Here are the maximum atomic spin moment and density of states near the Fermi level of 6 point defects in crystals that contain vanadium, as obtained from r2SCAN+rVV10 calculations with the unnamed plane-wave code. The crystal structures were relaxed with PBE+D3(BJ) beforehand, and these calculations use those geometries.

```json
[
  {"crystal": "VWS4", "crystal structure": "Amm2", "defect": "V-on-W antisite, −3% biaxial strain in the (10-10) plane, cell of 24 atoms", "max. spin moment of an atom (μB)": 0.82, "DOS within 0.4 eV of the Fermi level (states/eV per atom)": 0.3},
  {"crystal": "VWSe2S2", "crystal structure": "P3m1", "defect": "W vacancy, cell of 23 atoms", "max. spin moment of an atom (μB)": 0.87, "DOS within 0.4 eV of the Fermi level (states/eV per atom)": 0.4},
  {"crystal": "V2TeSeS2", "crystal structure": "P3m1", "defect": "V vacancy (next to 6 S), cell of 35 atoms", "max. spin moment of an atom (μB)": 0.96, "DOS within 0.4 eV of the Fermi level (states/eV per atom)": 0.3},
  {"crystal": "ScVSe2S2", "crystal structure": "P3m1", "defect": "S vacancy (next to 3 Sc), cell of 23 atoms", "max. spin moment of an atom (μB)": 0.97, "DOS within 0.4 eV of the Fermi level (states/eV per atom)": 0.3},
  {"crystal": "VSeS", "crystal structure": "P-6m2", "defect": "S vacancy (site 1 of 2), cell of 35 atoms", "max. spin moment of an atom (μB)": 1.45, "DOS within 0.4 eV of the Fermi level (states/eV per atom)": 0.3},
  {"crystal": "VWSeS3", "crystal structure": "P3m1", "defect": "Cr-doped, cell of 24 atoms", "max. spin moment of an atom (μB)": 1.74, "DOS within 0.4 eV of the Fermi level (states/eV per atom)": 0.2}
]
```

There is a tendency for the density of states near the Fermi level to be lower where the maximum atomic spin moment is larger. The W vacancy in VWSe2S2 and the V-on-W antisite in VWS4 go against this: the maximum atomic spin moment of the W vacancy in VWSe2S2 is larger (0.87 μB against 0.82 μB), yet its density of states near the Fermi level is higher (0.4 states/eV per atom against 0.3 states/eV per atom). Of all entries, Cr-doped VWSeS3 has the largest maximum atomic spin moment (1.74 μB), while the maximum atomic spin moment of the V-on-W antisite in VWS4 is smallest (0.82 μB).